Effective electron mass and minimum direct gap of crystals that contain tellurium

I ran SCAN calculations in VASP for 10 crystals that contain tellurium, and the table collects their effective electron mass and minimum direct gap. The crystal structures were relaxed with PBE before these calculations. Mean atomic masses are not from the calculations but from the formulas.

```
crystal	structure	mean atomic mass (u)	electron mass (mₑ)	minimum direct gap (eV)
TeSe2	P4_32_12	95	0.24	1.074
Bi2Te3	Pnma	160	0.19	0.683
Zn4TeSe3	P-43m	78	0.11	1.374
Cd5Pb3Te8	Cm	138	0.23	1.341
Mg4TeSe3	P-43m	58	0.24	2.623
BiSbTe3	Pmc2_1	143	0.24	0.630
MoTe2O9	Cmmm	41	0.35	1.447
Zn2Cd3HgTe6	P3m1	120	0.05	0.395
RbSrLaTeO6	F-43m	54	0.54	3.533
Pb5Te4S	I4/mmm	158	0.21	0.620
```

Where the effective electron mass is larger, the minimum direct gap is usually larger too. One case against the trend: for BiSbTe3 the effective electron mass is 0.24 mₑ and the minimum direct gap is 0.630 eV, for Zn4TeSe3 the effective electron mass is 0.11 mₑ and the minimum direct gap is 1.374 eV. The larger effective electron mass here comes with the smaller minimum direct gap. Of all entries, RbSrLaTeO6 has the largest effective electron mass, at 0.54 mₑ, and Zn2Cd3HgTe6 has the smallest, at 0.05 mₑ.